We calculated the band gaps of 6 crystals of space group Pmn2_1 with HISS+SOC. The calculations were run in the unnamed plane-wave code, and the results are collected in the table below. Before these calculations, the structures had been relaxed with another method, r2SCAN. The mean atomic mass listed here follows from the formula alone and is not an output of the calculations.

```
crystal  mean atomic mass (u)  band gap (eV)
In2SbAs                106.58          0.171
Ga2SbAs                 84.03          0.901
Al2SbAs                 62.66          1.627
HfGeO4                  52.52          4.995
ZrGeO4                  37.98          4.780
TiGeO4                  30.75          4.136
```

Among these crystals the band gap is largest for HfGeO4 and smallest for In2SbAs, with values of 4.995 eV and 0.171 eV. As a rule, crystals with a higher mean atomic mass have a smaller band gap, though the tendency is not strict. Compare HfGeO4 with TiGeO4: the mean atomic mass of HfGeO4 is higher (52.52 u against 30.75 u), while its band gap is larger (4.995 eV against 4.136 eV). This runs against the tendency. The values Al2SbAs 1.627 eV, Ga2SbAs 0.901 eV, In2SbAs 0.171 eV show the band gap decreasing steadily as one element is replaced by the next heavier member of its group. Of the crystals listed, 3 contain germanium. Their mean band gap is 4.637 eV, while that of the others is 0.900 eV.